### Results for crystals that contain tantalum: formation energies

This table gives the formation energies for 15 crystals that contain tantalum. The values come from calculations with PBEsol, done in GPAW. The mean atomic mass follows directly from the formula. No calculation is needed for it.

```
crystal        structure  mean atomic mass (u)  formation energy (eV/atom)
Ta2Ni       antifluorite                   140                       0.345
Ta3ZnGa             Cmmm                   136                      -0.128
Ta3BeGa             Cmmm                   124                      -0.246
Ta3Co7W3             R3m                   116                      -0.191
Ta3AsP2               Cm                   113                      -0.885
TaMn2           P6_3/mmc                    97                      -0.279
HfTa3NbC5             Cm                    87                      -0.218
Ta5VC3N3            Imm2                    86                      -0.732
TaNbCo4            P-6m2                    85                      -0.229
TaNb2P3             Amm2                    77                      -1.077
TiTa2AlCo8          P3m1                    76                      -0.300
TiTaWC3             I4mm                    75                      -0.543
TaVN2              P-6m2                    65                      -1.272
ZrTi2TaSi4          Pmm2                    60                      -0.526
TaNb3VN5              Cm                    58                      -1.322
```

The mean atomic mass and the formation energy tend to rise together. Where the mean atomic mass is higher, the formation energy is mostly higher too. Compare Ta3AsP2 with TaNbCo4. The mean atomic mass is higher for Ta3AsP2 (113 u) than for TaNbCo4 (85 u). Still, the formation energy of Ta3AsP2 is lower, at -0.885 eV/atom against -0.229 eV/atom. Likewise, TaNb2P3 has a higher mean atomic mass than ZrTi2TaSi4 (77 u and 60 u). Its formation energy does not follow. It is lower, with -1.077 eV/atom for TaNb2P3 and -0.526 eV/atom for ZrTi2TaSi4. The 3 crystals that contain vanadium have a mean formation energy of -1.109 eV/atom. For the others, the mean is -0.356 eV/atom.